The table lists the maximum zone-centre phonon frequency without LO shift, minimum optical phonon frequency, mean nearest-neighbour distance and formation energy of 8 crystals that contain aluminium, calculated with LDA in SIESTA.

```
crystal  structure  max. phonon at Γ, no LO shift (cm⁻¹)  min. optical phonon at Γ (cm⁻¹)  mean nearest-neighbour distance (Å)  formation energy (eV/atom)
Al5Co         R-3c                                   424                              -95                               2.6463                      -0.098
TaAlRu2    Heusler                                   309                              174                               2.6349                      -0.728
TiAlRu2    Heusler                                   339                              195                               2.5929                      -0.768
GaAlAs2      P-4m2                                   376                               84                               2.4456                      -0.414
NaAlS2       I-42d                                   469                               95                               2.3708                      -1.372
AlGaPN        Pmm2                                   592                              153                               2.0540                      -0.695
GaAlN2        P3m1                                   721                              185                               1.8952                      -1.435
AlGaO3         R32                                   723                              190                               1.8833                      -2.934
```

Of all entries, Al5Co has the largest mean nearest-neighbour distance (2.6463 Å). The smallest belongs to AlGaO3 (1.8833 Å). Sorting by maximum zone-centre phonon frequency without LO shift shows a tendency: a higher maximum zone-centre phonon frequency without LO shift is usually paired with a smaller mean nearest-neighbour distance. Al5Co departs from the tendency relative to TiAlRu2: a higher maximum zone-centre phonon frequency without LO shift (424 cm⁻¹ against 339 cm⁻¹) with a larger mean nearest-neighbour distance (2.6463 Å against 2.5929 Å).

Phonon frequencies listed as negative are imaginary. A structure with any such frequency is not stable in this form.